I ran r2SCAN calculations in the unnamed plane-wave code on 10 phosphorus-doped crystals to get their distance to the site's neighbours, gap between filled and empty levels and maximum atomic spin moment. The table gives the results.

<table>
<tr><th>crystal</th><th>crystal structure</th><th>defect</th><th>mean distance to neighbours (Å)</th><th>gap between filled and empty levels (eV)</th><th>max. spin moment of an atom (μB)</th></tr>
<tr><td>YInO3</td><td>R32</td><td>P-doped, cell of 30 atoms</td><td>2.7759</td><td>0.72</td><td>0.5</td></tr>
<tr><td>Cd5S4O</td><td>I-4m2</td><td>P-doped, cell of 30 atoms</td><td>2.5356</td><td>0.30</td><td>0.4</td></tr>
<tr><td>MgCdS2</td><td>P3m1</td><td>P-doped, cell of 36 atoms</td><td>2.5165</td><td>0.00</td><td>0.3</td></tr>
<tr><td>WTeSe</td><td>–</td><td>P-doped, sheet, cell of 36 atoms</td><td>2.3984</td><td>0.39</td><td>0.2</td></tr>
<tr><td>GaAgSe2</td><td>I-42d</td><td>P-doped, cell of 32 atoms</td><td>2.3701</td><td>0.07</td><td>0.3</td></tr>
<tr><td>MgAl2O4</td><td>Cmcm</td><td>P-doped, cell of 70 atoms</td><td>2.2494</td><td>1.70</td><td>0.4</td></tr>
<tr><td>BiFeO3</td><td>R3c</td><td>P-doped, cell of 40 atoms</td><td>2.2482</td><td>1.76</td><td>3.9</td></tr>
<tr><td>Sr3V2O8</td><td>R-3m</td><td>P-doped, cell of 52 atoms</td><td>2.2180</td><td>1.00</td><td>0.4</td></tr>
<tr><td>NiCN2</td><td>Cmcm</td><td>P-doped, cell of 32 atoms</td><td>1.6232</td><td>0.95</td><td>1.5</td></tr>
<tr><td>BaNi2As2O8</td><td>R-3</td><td>P-doped, cell of 52 atoms</td><td>1.5512</td><td>2.73</td><td>1.7</td></tr>
</table>

In this set the distance to the site's neighbours is smallest for P-doped BaNi2As2O8 (1.5512 Å) and largest for P-doped YInO3 (2.7759 Å). Where the gap between filled and empty levels is larger, the distance to the site's neighbours tends to be smaller, with some exceptions. Compare P-doped YInO3 with P-doped GaAgSe2: the first has the larger gap between filled and empty levels (0.72 eV against 0.07 eV) and still the larger distance to the site's neighbours (2.7759 Å against 2.3701 Å). A further exception appears when I compare P-doped MgAl2O4 with P-doped NiCN2. P-doped MgAl2O4 has the larger gap between filled and empty levels of the two, 1.70 eV against 0.95 eV, yet the distance to the site's neighbours of P-doped MgAl2O4 is larger, with 2.2494 Å against 1.6232 Å for P-doped NiCN2.